This entry collects the minimum direct gap, density, volume per atom and effective electron mass of 9 crystals of three elements. All values come from PBE calculations run in Quantum ESPRESSO.

```json
[
  {"crystal": "AlBiO3 (R-3c)", "minimum direct gap (eV)": 2.724, "density (g/cm³)": 8.501, "volume per atom (Å³)": 11.093, "electron mass (mₑ)": 0.47},
  {"crystal": "HfGeO4 (P-42_1m)", "minimum direct gap (eV)": 2.284, "density (g/cm³)": 7.722, "volume per atom (Å³)": 11.293, "electron mass (mₑ)": 0.39},
  {"crystal": "Hf3Ge3N8 (R3)", "minimum direct gap (eV)": 1.249, "density (g/cm³)": 7.486, "volume per atom (Å³)": 13.713, "electron mass (mₑ)": 0.31},
  {"crystal": "InHO2 (Pmn2_1)", "minimum direct gap (eV)": 1.773, "density (g/cm³)": 5.901, "volume per atom (Å³)": 10.399, "electron mass (mₑ)": 0.23},
  {"crystal": "InB3N4 (P-43m)", "minimum direct gap (eV)": 3.422, "density (g/cm³)": 5.182, "volume per atom (Å³)": 8.143, "electron mass (mₑ)": 0.89},
  {"crystal": "Cd2B2O5 (P-1)", "minimum direct gap (eV)": 2.463, "density (g/cm³)": 4.915, "volume per atom (Å³)": 12.255, "electron mass (mₑ)": 0.43},
  {"crystal": "KTlBr2 (P-3m1)", "minimum direct gap (eV)": 3.242, "density (g/cm³)": 4.385, "volume per atom (Å³)": 38.177, "electron mass (mₑ)": 0.41},
  {"crystal": "SiGeO4 (P6_3)", "minimum direct gap (eV)": 4.290, "density (g/cm³)": 2.681, "volume per atom (Å³)": 17.005, "electron mass (mₑ)": 0.55},
  {"crystal": "KCaF3 (cubic perovskite)", "minimum direct gap (eV)": 6.338, "density (g/cm³)": 2.527, "volume per atom (Å³)": 17.893, "electron mass (mₑ)": 0.57}
]
```

On the whole, the minimum direct gap follows the effective electron mass. Where the effective electron mass is larger, the minimum direct gap is usually larger too. Compare AlBiO3 with KTlBr2. The former has the larger effective electron mass, 0.47 mₑ against 0.41 mₑ, but its minimum direct gap is smaller, 2.724 eV against 3.242 eV. Of the crystals in the table, KCaF3 has the largest minimum direct gap, at 6.338 eV, and Hf3Ge3N8 has the smallest, at 1.249 eV.